# Table of calculated density and volume per atom: crystals of space group R-3m

The table collects the calculated density and volume per atom of 18 crystals of space group R-3m, obtained with PBEsol as implemented in VASP 6.6.1. The mean atomic mass is not a result of the calculations but follows directly from the chemical formula.

```
crystal   density (g/cm³)  mean atomic mass (u)  volume per atom (Å³)
BiTe                  8.8                   168                  31.9
TlBiSe2               8.2                   143                  28.8
CuAu                 14.9                   130                  14.5
In                    7.2                   115                  26.6
SrAg4Sb2              8.0                   109                  22.5
LiPb                  8.2                   107                  21.6
ScAgTe2               6.6                   102                  25.6
Cd2SnSe3              6.4                    97                  24.9
Sb2Se3                6.1                    96                  26.3
Mo                   10.2                    96                  15.6
Sr                    2.9                    88                  50.5
KZr4As3               5.2                    79                  25.1
AgCl                  6.4                    72                  18.5
Zr2C                  6.4                    65                  16.8
KLuO2                 6.8                    62                  15.1
InP3                  4.4                    52                  19.6
ScTlH6                6.2                    32                   8.5
Na                    1.1                    23                  36.4
```

The density is highest for CuAu (14.9 g/cm³) and lowest for Na (1.1 g/cm³). In most cases, the mean atomic mass is higher where the density is higher. Counter to the trend, KLuO2 shows a mean atomic mass of 62 u, which is lower than the 96 u found for Sb2Se3, even though KLuO2 has the higher density (6.8 g/cm³ against 6.1 g/cm³). The lower density of Sb2Se3 compared with KLuO2 is due to its larger volume per atom, 26.3 Å³ against 15.1 Å³. This outweighs the heavier atoms of Sb2Se3.